The table lists density of states near the Fermi level and work function for 8 films with (010) faces. All values were calculated with LDA in VASP. Before these calculations, the structures had been relaxed with PBEsol.

```
crystal	crystal structure	film	DOS within 0.2 eV of the Fermi level (states/eV per atom)	work function (eV)
WP2(010)	Cmc2_1	16.7 Å	0.33	5.13
PdPtGe2(010)	P2_1/m	3.6 Å	0.39	5.10
Al2CoPt(010)	Pmc2_1	15.5 Å	0.70	5.08
VW(010)	Cmmm	8.8 Å	0.90	5.04
NiPdSi2(010)	Pmn2_1	16.1 Å	0.40	5.01
WMo3(010)	Immm	4.4 Å	1.09	4.71
CuPtSn2(010)	Pnnm	14.1 Å	0.50	4.61
ZrTiSi2(010)	Pmc2_1	5.1 Å	1.20	4.15
```

Crystals with a higher density of states near the Fermi level mostly have a smaller work function. Al2CoPt(010) and NiPdSi2(010) go against the tendency. The density of states near the Fermi level is higher for Al2CoPt(010), at 0.70 states/eV per atom against 0.40 states/eV per atom. Its work function is still larger, at 5.08 eV against 5.01 eV. For the work function, ZrTiSi2(010) marks the low end of the table and WP2(010) the high end.